Density, bulk modulus and maximum zone-centre phonon frequency without LO shift of crystals that contain silicon

The table lists the density, bulk modulus and maximum zone-centre phonon frequency without LO shift of 15 crystals that contain silicon, calculated with PBEsol in the unnamed code.

| crystal | structure | density (g/cm³) | bulk modulus (GPa) | max. phonon at Γ, no LO shift (cm⁻¹) |
|---|---|---|---|---|
| SnSiO4 | C2 | 3.272 | 21.62 | 1131 |
| YAlSi2O7 | C2 | 3.924 | 157.57 | 971 |
| Ga4SiSnO10 | Amm2 | 5.531 | 188.29 | 847 |
| Mg2SiSnN4 | I-4 | 4.275 | 150.97 | 768 |
| TiCrSiC3 | P3m1 | 4.029 | 189.39 | 763 |
| Si5Ge4C | Imm2 | 3.975 | 92.84 | 724 |
| VSiO2 | R-3m | 4.845 | 201.37 | 649 |
| ZnCu2SiSeS3 | Cm | 4.494 | 86.89 | 484 |
| Si5Pb3 | Amm2 | 5.979 | 52.48 | 450 |
| W2MoSi5Ge | Cm | 9.189 | 221.09 | 427 |
| Ni3PdSi4 | Pm | 6.547 | 181.44 | 423 |
| TiNiSi2 | P4/mmm | 5.435 | 170.98 | 410 |
| Ni2Pd4Si3 | Amm2 | 9.005 | 206.60 | 388 |
| Pt4SiGe | C2/m | 15.381 | 215.72 | 365 |
| ZrPdSi | P-62m | 7.750 | 174.53 | 364 |

With 221.09 GPa, W2MoSi5Ge shows the highest bulk modulus of the crystals listed, whereas SnSiO4 shows the lowest bulk modulus, 21.62 GPa. A higher density generally goes with a higher bulk modulus in this set.

Comparing Si5Pb3 with TiCrSiC3 gives a counterexample. The density of Si5Pb3 (5.979 g/cm³) exceeds that of TiCrSiC3 (4.029 g/cm³), while the bulk modulus of Si5Pb3 (52.48 GPa) is lower than that of TiCrSiC3 (189.39 GPa). Likewise, ZrPdSi has a higher density than VSiO2 (7.750 g/cm³ and 4.845 g/cm³, respectively), while the bulk modulus of ZrPdSi (174.53 GPa) is lower than that of VSiO2 (201.37 GPa).

The calculations say nothing about whether all of these crystals can be made, and some of them exist only on paper.